# Point defects in crystals that contain lithium and their computed distance to the site's neighbours, substitution energy and maximum gap near the Fermi level

The table below covers 12 point defects in crystals that contain lithium. For each one it gives the distance to the site's neighbours, substitution energy and maximum gap near the Fermi level as I computed them with PBE in VASP.

```
crystal,crystal structure,defect,mean distance to neighbours (Å),substitution energy (eV),max. gap near the Fermi level (eV)
Li2TaNbO6,R3,"Cd-doped, cell of 40 atoms",2.36,3.909,3.073
KNaLi2Se2,P4mm,"Br-doped, cell of 24 atoms",2.73,0.918,1.851
Li3LaSeC,P3m1,"P-doped, cell of 24 atoms",2.56,1.775,1.484
Li16Nb2N8O,R-3,"Na-doped, cell of 27 atoms",2.46,1.504,3.293
Li2S,antifluorite,"Ni-doped, cell of 48 atoms",2.41,2.825,1.698
LiCl,wurtzite,"Se-doped, cell of 36 atoms",2.61,3.404,3.796
LiZnN,half-Heusler,"Hg-doped, cell of 48 atoms",2.41,5.220,0.729
Li2VAlO4,P2/m,"Hg-doped, cell of 32 atoms",2.31,7.553,0.758
LiNbO3,R3c,"W-doped, cell of 40 atoms",1.92,2.753,2.756
LiBiF6,R-3,"Mo-doped, cell of 32 atoms",1.86,-4.241,2.435
Li2NbCo3O8,R-3m,"Cd-doped, cell of 28 atoms",2.27,1.357,0.620
NaLi7O4,P-43m,"Ag-doped, cell of 48 atoms",2.36,2.255,3.408
```

Hg-doped Li2VAlO4 has the highest substitution energy in the table at 7.553 eV, and Mo-doped LiBiF6 has the lowest substitution energy at -4.241 eV. As far as I can tell, the maximum gap near the Fermi level doesn't follow the substitution energy here, in either direction. I treated the defects as neutral and took the pure elements as the reference for exchanged atoms.